# Elastic constant C44, Debye temperature and Poisson's ratio of crystals of the Cu3Au type

The table below lists the elastic constant C44, Debye temperature and Poisson's ratio of 10 crystals of the Cu3Au type, all calculated with PET-OMat-S in UPET.

| crystal | C44 (GPa) | elastic Debye temperature (K) | Poisson's ratio |
|---|---|---|---|
| La3Sn | 28.28 | 183 | 0.29 |
| Cd3Mo | 79.85 | 301 | 0.29 |
| Ni3Pd | 108.49 | 416 | 0.31 |
| Pd3Ru | 100.88 | 344 | 0.31 |
| Ni3Ru | 124.12 | 435 | 0.32 |
| CoCu3 | 87.20 | 358 | 0.34 |
| Pt3Ru | 98.06 | 278 | 0.35 |
| MgAu3 | 25.19 | 151 | 0.42 |
| NiAu3 | 37.51 | 164 | 0.42 |
| HfAg3 | 32.27 | 158 | 0.42 |

The elastic constant C44 is highest for Ni3Ru (124.12 GPa) and lowest for MgAu3 (25.19 GPa). The elastic constant C44 tends to follow the Debye temperature, being higher for most crystals whose Debye temperature is higher. A counterexample is La3Sn, whose Debye temperature (183 K) is higher than that of NiAu3 (164 K) but whose elastic constant C44 (28.28 GPa) is lower than the value for NiAu3 (37.51 GPa). Going down the group in the series Ni3Ru 124.12 GPa, Pd3Ru 100.88 GPa, Pt3Ru 98.06 GPa, the elastic constant C44 falls at every step.